## The mean nearest-neighbour distance and surface energy of films that contain arsenic from calculation

Each of the 15 films that contain arsenic in the table has been treated with PBE in VASP 6.6.1, and the mean nearest-neighbour distance and surface energy given there are the results of these calculations.

```
crystal            crystal structure    film  mean nearest-neighbour distance (Å)  surface energy (J/m²)
Nb2AsP(010)                       Cm   8.5 Å                               2.4959                   2.41
AlGaAsN(11-20)                  P3m1   5.3 Å                               2.0342                   0.29
Al4AsP3(11-20)                   R3m   3.9 Å                               2.3200                   0.66
YFeAsS(100)                   P4/nmm   4.4 Å                               2.4743                   0.35
Ga6AsP5(100)                      C2   5.9 Å                               2.3723                   0.78
Ga5Sb3As2(11-20)                 R3m   6.4 Å                               2.5818                   0.47
InBBiAs(11-20)                   R3m   6.2 Å                               2.2829                   0.40
Ga4InAs5(100)                   Imm2   8.3 Å                               2.4914                   0.52
GaCo2As(001)                    P2_1   9.4 Å                               2.3476                   1.09
Ga2In2AsP3(11-20)                R3m   8.2 Å                               2.4359                   0.50
TaAs2(100)                      C2/m  12.3 Å                               2.6291                   1.48
SbAsTe2S(010)                   C2/m   6.1 Å                               2.5635                   0.28
Al4SbAsP2(11-20)                 R3m   8.1 Å                               2.4209                   0.61
B3AsN2(100)                     Imm2   4.3 Å                               1.6121                   0.82
AlGaSbAs(010)                     Cm  10.5 Å                               2.5228                   0.45
```

In this set, knowing the surface energy of a crystal says little about its mean nearest-neighbour distance. The largest mean nearest-neighbour distance in the table, 2.6291 Å, belongs to TaAs2(100), whereas B3AsN2(100) has the smallest, 1.6121 Å.